Crystals of space group C2 that contain oxygen, mean nearest-neighbour distance, formation energy and band gap

Data: mean nearest-neighbour distance, formation energy and band gap of 8 crystals of space group C2 that contain oxygen, each value calculated in VASP with PBEsol.

| crystal | mean nearest-neighbour distance (Å) | formation energy (eV/atom) | band gap (eV) |
|---|---|---|---|
| Cu2SeO | 2.0627 | -0.302 | 0.0 |
| Zr3Hf3O2 | 2.2287 | -1.475 | 0.0 |
| WSiGe2O8 | 1.7075 | -1.880 | 1.4 |
| Si2GePbO8 | 1.6806 | -1.988 | 2.0 |
| KInP2O7 | 1.7004 | -2.200 | 4.0 |
| B3SbO6 | 1.4372 | -2.232 | 3.9 |
| TiSi3O8 | 1.6367 | -2.912 | 4.4 |
| HfSi2O6 | 1.6588 | -3.033 | 5.1 |

Crystals with a higher formation energy mostly have a smaller band gap. KInP2O7 and B3SbO6 run against this tendency. KInP2O7 has the higher formation energy, -2.200 eV/atom against -2.232 eV/atom, but its band gap, 4.0 eV, is larger than the 3.9 eV of B3SbO6.